**Computed values of shear modulus and minimum direct gap for crystals that contain indium**

The table below contains 14 crystals that contain indium, together with their shear modulus and minimum direct gap as calculated in VASP 6.6.1 with PBE. The column of mean atomic mass requires no calculation, as it is determined by the formula.

```json
[
  {"crystal": "Al3InO6", "structure": "R3", "shear modulus (GPa)": 109, "mean atomic mass (u)": 29.2, "minimum direct gap (eV)": 3.6},
  {"crystal": "AlInO3", "structure": "R3m", "shear modulus (GPa)": 86, "mean atomic mass (u)": 38.0, "minimum direct gap (eV)": 2.3},
  {"crystal": "InAlN2", "structure": "Pmn2_1", "shear modulus (GPa)": 80, "mean atomic mass (u)": 42.5, "minimum direct gap (eV)": 1.0},
  {"crystal": "Y2GaInN4", "structure": "P-42m", "shear modulus (GPa)": 36, "mean atomic mass (u)": 52.3, "minimum direct gap (eV)": 0.4},
  {"crystal": "Ga3InP4", "structure": "P-43m", "shear modulus (GPa)": 44, "mean atomic mass (u)": 56.0, "minimum direct gap (eV)": 1.0},
  {"crystal": "AlInAsP", "structure": "Pmm2", "shear modulus (GPa)": 35, "mean atomic mass (u)": 61.9, "minimum direct gap (eV)": 0.9},
  {"crystal": "LaIn2N3", "structure": "P-3m1", "shear modulus (GPa)": 56, "mean atomic mass (u)": 68.4, "minimum direct gap (eV)": 0.8},
  {"crystal": "GaInAsP", "structure": "I2_12_12_1", "shear modulus (GPa)": 36, "mean atomic mass (u)": 72.6, "minimum direct gap (eV)": 0.3},
  {"crystal": "AlIn2As2P", "structure": "I-4m2", "shear modulus (GPa)": 32, "mean atomic mass (u)": 72.9, "minimum direct gap (eV)": 0.4},
  {"crystal": "Al2In3As4P", "structure": "R3m", "shear modulus (GPa)": 31, "mean atomic mass (u)": 72.9, "minimum direct gap (eV)": 0.2},
  {"crystal": "AlInAs2", "structure": "P3m1", "shear modulus (GPa)": 31, "mean atomic mass (u)": 72.9, "minimum direct gap (eV)": 0.4},
  {"crystal": "In5AsP4", "structure": "I-4m2", "shear modulus (GPa)": 30, "mean atomic mass (u)": 77.3, "minimum direct gap (eV)": 0.2},
  {"crystal": "SrLi3InTe4", "structure": "P-43m", "shear modulus (GPa)": 8, "mean atomic mass (u)": 81.5, "minimum direct gap (eV)": 1.0},
  {"crystal": "Al4InSb5", "structure": "R3m", "shear modulus (GPa)": 27, "mean atomic mass (u)": 83.2, "minimum direct gap (eV)": 0.6}
]
```

- The shear modulus is highest for Al3InO6, at 109 GPa, and lowest for SrLi3InTe4, at 8 GPa.
- In most cases, the crystals with a higher mean atomic mass are those with a lower shear modulus.
- The tendency does not hold for every pair. For LaIn2N3, the mean atomic mass is higher than for Y2GaInN4 (68.4 u and 52.3 u), but the shear modulus is higher (56 GPa and 36 GPa).